The table below lists the maximum atomic spin moment and maximum gap near the Fermi level of 15 point defects in crystals that contain lithium, all calculated with PBE in SIESTA 5.4.2. Before these calculations, all structures had been relaxed with PBEsol.

\begin{tabular}{lrrrr}
\hline
crystal & crystal structure & defect & max. spin moment of an atom (μB) & max. gap near the Fermi level (eV) \\
\hline
LiF & rock salt & Se-doped, cell of 32 atoms & 0.67 & 4.999 \\
Li2AlGaO4 & C2/m & Al vacancy, cell of 31 atoms & 0.40 & 4.528 \\
LiAl5O8 & Pmna & Al vacancy (site 3 of 3), cell of 27 atoms & 0.51 & 4.308 \\
Li2TaNbO6 & R3 & W-doped, cell of 40 atoms & 0.60 & 3.582 \\
LiTaO3 & R3c & Li vacancy, cell of 39 atoms & 0.12 & 3.463 \\
Li4TaAlO6 & Amm2 & Al-on-Li antisite (5-fold site), cell of 36 atoms & 0.64 & 3.233 \\
NaLiTa2O6 & R3 & Li vacancy, cell of 39 atoms & 0.08 & 3.058 \\
Li7TaO6 & R3 & 8.33\% N & 0.67 & 2.825 \\
Li2ZrWO6 & R3 & Li-on-W antisite, cell of 40 atoms & 0.75 & 2.428 \\
Li7BiO6 & R3 & Cl-doped, cell of 28 atoms & 0.18 & 2.094 \\
Li2ZnGeO4 & Pc & 6.25\% N & 0.72 & 1.920 \\
LiCl & rock salt & Pt-doped, cell of 32 atoms & 0.65 & 1.898 \\
Li2NbSbO6 & R3 & Nb vacancy, cell of 39 atoms & 0.65 & 1.854 \\
LiInO2 & I4\_1/amd & Li vacancy, +1.2\% biaxial strain in the (001) plane, cell of 31 atoms & 0.16 & 1.834 \\
CaLiSb & P4/nmm & Ca interstitial, +1\% biaxial strain in the (001) plane, cell of 25 atoms & 0.00 & 0.771 \\
\hline
\end{tabular}

The maximum atomic spin moment spans from 0.00 μB for the Ca interstitial in CaLiSb up to 0.75 μB for the Li-on-W antisite in Li2ZrWO6. There is no obvious connection between the maximum gap near the Fermi level and the maximum atomic spin moment across these crystals. The Nb vacancy in Li2NbSbO6 and the Li vacancy in LiInO2 are close in maximum gap near the Fermi level (1.854 eV compared with 1.834 eV) while their maximum atomic spin moment values, 0.65 μB and 0.16 μB, are well apart.